## How point defects in crystals that contain tellurium compare in maximum shift of a host atom and outward shift of the neighbours

The table below lists the maximum shift of a host atom and outward shift of the neighbours of 15 point defects in crystals that contain tellurium, all calculated with SevenNet-l3i5+D3(BJ) in SevenNet.

```
crystal,crystal structure,defect,max. shift of a host atom (Å),mean outward shift of neighbours (Å)
WMoTeSe3,P3m1,"Te-on-Se antisite (site 2 of 3), cell of 24 atoms",0.048,0.05
WMoTe2S2,P-6m2,"Te vacancy, cell of 23 atoms",0.095,0.00
Mo2TeSeS2,P3m1,"Se vacancy, cell of 23 atoms",0.103,0.10
BiSb3Te3S3,Cm,"S vacancy (next to 2 Bi), cell of 29 atoms",0.136,0.00
Cd6TeSe5,R3,"Se-on-Cd antisite (site 3 of 4), cell of 24 atoms",0.179,-0.02
W3MoTe4S4,P3m1,"W vacancy (site 2 of 3), cell of 35 atoms",0.258,-0.10
Bi2Te2Se,R-3m,"Se-on-Bi antisite, cell of 35 atoms",0.153,-0.07
Al4TeSe2S,P3m1,"Te vacancy, cell of 31 atoms",0.391,-0.39
Ga4TeSeS2,P3m1,"Ga vacancy (site 3 of 4), cell of 31 atoms",0.294,-0.11
Na5AgTeO2,P4/mmm,"Te vacancy, cell of 35 atoms",0.181,0.15
WMoTeS3,P3m1,"Te-on-Mo antisite (next to 3 S and 3 Te), cell of 36 atoms",0.291,0.26
Cd4Te3Se,P3m1,"Se vacancy, cell of 31 atoms",1.181,-0.30
Sb2Te2Se,P-1,"Sb vacancy (next to 2 Se and 4 Te), cell of 29 atoms",0.306,-0.04
In4TeSe2S,P3m1,"Se-on-In antisite (site 3 of 4), cell of 32 atoms",1.624,0.25
ZnCd2TeSe2,Cm,"Se vacancy (next to 1 Cd and 3 Zn), cell of 35 atoms",1.128,0.01
```

In these crystals, the outward shift of the neighbours does not follow the maximum shift of a host atom in any clear way. Compare the Ga vacancy in Ga4TeSeS2 and the Te-on-Mo antisite in WMoTeS3: almost equal in maximum shift of a host atom (0.294 Å and 0.291 Å), they part ways in outward shift of the neighbours (-0.11 Å and 0.26 Å). Between the Te vacancy in Al4TeSe2S, at -0.39 Å, and the Te-on-Mo antisite in WMoTeS3, at 0.26 Å, lie the outward shifts of the neighbours of all the other crystals.